Table of maximum zone-centre phonon frequency without LO shift, minimum optical phonon frequency and shear modulus: crystals that contain vanadium

This table holds the maximum zone-centre phonon frequency without LO shift, minimum optical phonon frequency and shear modulus of 16 crystals that contain vanadium, calculated with PET-OMAD-S in UPET. Unlike the other columns, the mean atomic mass follows directly from the formula.

\begin{tabular}{lrrrrr}
\hline
crystal & structure & mean atomic mass (u) & max. phonon at Γ, no LO shift (cm⁻¹) & min. optical phonon at Γ (cm⁻¹) & shear modulus (GPa) \\
\hline
V3Sn & Pm-3n & 68 & 259.13 & 90.96 & 42.0 \\
V2WGe6 & C222 & 80 & 282.41 & 118.75 & 107.8 \\
V3Pt & Pm-3n & 87 & 297.22 & 111.35 & 99.6 \\
Ta2VSi6 & C222 & 65 & 422.09 & 125.53 & 127.8 \\
VW4Si10 & I4/mmm & 71 & 424.05 & 67.91 & 163.7 \\
VMoN2 & R-3m & 44 & 607.91 & 94.94 & 82.4 \\
VWN2 & Imm2 & 66 & 633.47 & 261.03 & 196.6 \\
BiVO4 & Cmmm & 54 & 655.48 & -376.91 & 68.7 \\
Ta2V2CN & P3m1 & 82 & 670.75 & 53.04 & 92.0 \\
Ti4VC5 & R-3m & 30 & 705.75 & 139.79 & 159.4 \\
VMo3C2 & Pc & 60 & 724.07 & 141.49 & 135.9 \\
TiTa2VC4 & P2/m & 64 & 727.71 & 108.16 & 166.2 \\
VGaO4 & Cmmm & 31 & 790.80 & -353.14 & 92.5 \\
VWSi2C4 & P3m1 & 42 & 795.04 & 82.49 & 76.0 \\
LaVO4 & I4\_1/amd & 42 & 842.16 & 79.55 & 30.0 \\
V3B2C & Amm2 & 31 & 1118.99 & 172.29 & 134.6 \\
\hline
\end{tabular}

As a rule in this table, a higher mean atomic mass goes together with a lower maximum zone-centre phonon frequency without LO shift. An exception is Ta2V2CN: its mean atomic mass is higher than that of Ta2VSi6 (82 u against 65 u), yet its maximum zone-centre phonon frequency without LO shift is higher (670.75 cm⁻¹ against 422.09 cm⁻¹). Averaged over the 6 crystals that contain carbon, the maximum zone-centre phonon frequency without LO shift is 790.38 cm⁻¹. For the rest it is 521.47 cm⁻¹. Reading the phonon table: any frequency given with a minus sign is really an imaginary one. A structure with such a mode is not stable in this form. These calculations do not tell me whether all of these crystals can be made. Some of them exist only on paper.